We calculated the Young's modulus and Debye temperature of 13 crystals that contain nickel at the PET-OMat-S level with UPET. The values are listed in the table below. The mean atomic mass requires no calculation, being determined by the composition of each crystal.

\begin{tabular}{lrrrr}
\hline
crystal & structure & Young's modulus (GPa) & elastic Debye temperature (K) & mean atomic mass (u) \\
\hline
Al6NiRh2Ru3 & Cmmm & 256.20 & 510.22 & 60.80 \\
Co5Ni2Pt3 & P4/mmm & 240.07 & 392.22 & 99.73 \\
MnNi4Pt2Ru & Pmm2 & 218.04 & 366.43 & 97.62 \\
Al3Ni2Rh & P4/mmm & 202.65 & 490.42 & 50.21 \\
GaNi6Si2 & P-62m & 197.57 & 459.63 & 53.12 \\
Co5Ni4Ag & P3m1 & 194.74 & 418.79 & 63.73 \\
CoNiCuMo & I-4m2 & 193.77 & 400.34 & 69.28 \\
Ni3Au & Cu3Au type & 181.92 & 337.64 & 93.26 \\
Ti4CoNiCu2 & P2\_1/m & 152.44 & 413.39 & 54.52 \\
NiAu4 & Im-3m & 75.92 & 172.16 & 169.31 \\
In4Ni5Sn & Cm & 70.29 & 226.92 & 87.15 \\
Ni2CuAg3Sn2 & Pm & 45.76 & 173.67 & 92.75 \\
Ni2SbBr & P-4m2 & 36.65 & 176.19 & 79.76 \\
\hline
\end{tabular}

Crystals with a higher Young's modulus generally also have a higher Debye temperature, although the trend is not without exceptions. Co5Ni2Pt3 and GaNi6Si2 depart from this trend: Co5Ni2Pt3 has the higher Young's modulus (240.07 GPa against 197.57 GPa), yet its Debye temperature is lower (392.22 K against 459.63 K).